### Crystals of the WC type: density of states near the Fermi level and Fermi velocity

The following 9 crystals of the WC type were calculated with revTPSS in VASP 6.6.1, and the table gives their density of states near the Fermi level and Fermi velocity. Geometry relaxation had been carried out with PBEsol and was not repeated here. The mean atomic mass is not a calculated quantity. It follows directly from the chemical formula.

| crystal | mean atomic mass (u) | DOS within 0.2 eV of the Fermi level (states/eV per atom) | mean Fermi velocity (×10⁵ m/s) |
|---|---|---|---|
| TiCo | 53 | 1.366 | 2.23 |
| TiCu | 56 | 1.059 | 2.97 |
| CoPd | 83 | 0.948 | 3.58 |
| CoPt | 127 | 0.930 | 3.96 |
| CoCu | 61 | 0.737 | 4.10 |
| CoAg | 83 | 0.652 | 4.79 |
| MoP | 63 | 0.379 | 6.38 |
| MoN | 55 | 0.526 | 6.51 |
| SnC | 65 | 0.453 | 8.20 |

A higher Fermi velocity mostly goes with a lower density of states near the Fermi level in this set. A counterexample is MoN against MoP: its Fermi velocity is higher (6.51 ×10⁵ m/s against 6.38 ×10⁵ m/s), but its density of states near the Fermi level of 0.526 states/eV per atom is higher than the 0.379 states/eV per atom of MoP.